Point defects in crystals that contain selenium and their outward shift of the neighbours, gap between filled and empty levels and maximum shift of a host atom

Set out below are the outward shift of the neighbours, gap between filled and empty levels and maximum shift of a host atom of 9 point defects in crystals that contain selenium. Every value was calculated with VASP, using PBE.

```
crystal       crystal structure                                                       defect  mean outward shift of neighbours (Å)  gap between filled and empty levels (eV)  max. shift of a host atom (Å)
Hg2SeS                     P3m1          Hg vacancy (next to 1 S and 3 Se), cell of 35 atoms                                -0.239                                      0.00                           0.27
In2CuAgSe4                  I-4                                 Ag vacancy, cell of 31 atoms                                -0.171                                      0.00                           0.17
Zn2SeS                      R3m                           S-on-Se antisite, cell of 28 atoms                                -0.089                                      1.40                           0.09
ZnCd3Se2S2                 P3m1   S-on-Se antisite (next to 3 Cd and 1 Zn), cell of 32 atoms                                -0.083                                      0.79                           0.11
TeSe2                  P4_32_12                          Se-on-Te antisite, cell of 24 atoms                                -0.060                                      0.49                           0.17
Sb2As2Te3Se3                  –  Sb vacancy (next to 3 Se and 2 Te), sheet, cell of 29 atoms                                -0.048                                      0.00                           0.60
Sb4Te3Se3                    Pm            Te-on-Sb antisite (site 3 of 4), cell of 30 atoms                                 0.026                                      0.00                           0.19
WSeS                          –                     S-on-W antisite, sheet, cell of 36 atoms                                 0.073                                      0.08                           0.19
ZnHgSeS                     R3m                           Se-on-S antisite, cell of 28 atoms                                 0.087                                      0.13                           0.11
```

On the whole, crystals with a larger maximum shift of a host atom have a smaller gap between filled and empty levels, though the tendency is not without exceptions. Compare the S-on-W antisite in WSeS with the Ag vacancy in In2CuAgSe4: the maximum shift of a host atom is larger for the S-on-W antisite in WSeS (0.19 Å, against 0.17 Å), whereas the gap between filled and empty levels is larger (0.08 eV, against 0.00 eV). For the other crystals the mean gap between filled and empty levels is 0.10 eV, while for the 3 that contain zinc it is 0.77 eV.